## Calculated maximum shift of a host atom and defect formation energy for silicon vacancies in crystals that contain germanium

The table below lists maximum shift of a host atom and defect formation energy for 17 silicon vacancies in crystals that contain germanium, calculated with PBEsol in GPAW.

| crystal | crystal structure | defect | max. shift of a host atom (Å) | defect formation energy (eV) |
|---|---|---|---|---|
| Si3GeSn2N8 | Pm | Si vacancy (site 3 of 3), cell of 27 atoms | 0.98 | 9.670 |
| Si5Ge3 | Cmm2 | Si vacancy (site 3 of 3), cell of 31 atoms | 0.49 | 3.013 |
| Si3Ge2C | Imm2 | Si vacancy (next to 1 C), cell of 29 atoms | 0.47 | 2.002 |
| Si2GeC | P3m1 | Si vacancy (site 5 of 6), cell of 35 atoms | 0.46 | 2.783 |
| Si9Ge | Cm | Si vacancy (site 9 of 9), cell of 29 atoms | 0.46 | 3.146 |
| SiGeSn | P3m1 | Si vacancy (next to 4 Sn), cell of 23 atoms | 0.45 | 1.383 |
| Si3GeC2 | Pmm2 | Si vacancy (site 2 of 4), cell of 23 atoms | 0.41 | 0.679 |
| Si7Ge5 | Cm | Si vacancy (site 6 of 7), cell of 35 atoms | 0.39 | 2.727 |
| Si2Ge | P3m1 | Si vacancy (site 8 of 8), cell of 47 atoms | 0.39 | 2.294 |
| Si2GeSn | P-4m2 | Si vacancy, +2% biaxial strain in the (001) plane, cell of 31 atoms | 0.38 | 1.967 |
| SiGe3 | P-4m2 | Si vacancy, cell of 31 atoms | 0.37 | 2.725 |
| SiGe | Cm | Si vacancy (site 2 of 6), cell of 35 atoms | 0.33 | 2.680 |
| Si5Ge | I-4m2 | Si vacancy (site 1 of 3), cell of 29 atoms | 0.29 | 3.618 |
| ZrSi2Ge3N8 | R-3m | Si vacancy, cell of 27 atoms | 0.27 | 9.953 |
| Ge2SiN4 | P2_1/m | Si vacancy, cell of 27 atoms | 0.23 | 11.727 |
| Si15Ge | Amm2 | Si vacancy (site 6 of 8), cell of 31 atoms | 0.19 | 3.365 |
| SiGe7 | Pmm2 | Si vacancy, +3% biaxial strain in the (100) plane, cell of 31 atoms | 0.16 | 2.738 |

Of all entries, the Si vacancy in Si3GeSn2N8 shows the largest maximum shift of a host atom (0.98 Å) and the Si vacancy in SiGe7 the smallest (0.16 Å). Across these crystals, the maximum shift of a host atom does not follow the defect formation energy in any obvious way. Averaged over the 3 crystals that contain tin, the maximum shift of a host atom is 0.60 Å. For the rest it is 0.35 Å. Here the defects carry no charge, and the energies assume that atoms are exchanged with the pure elements.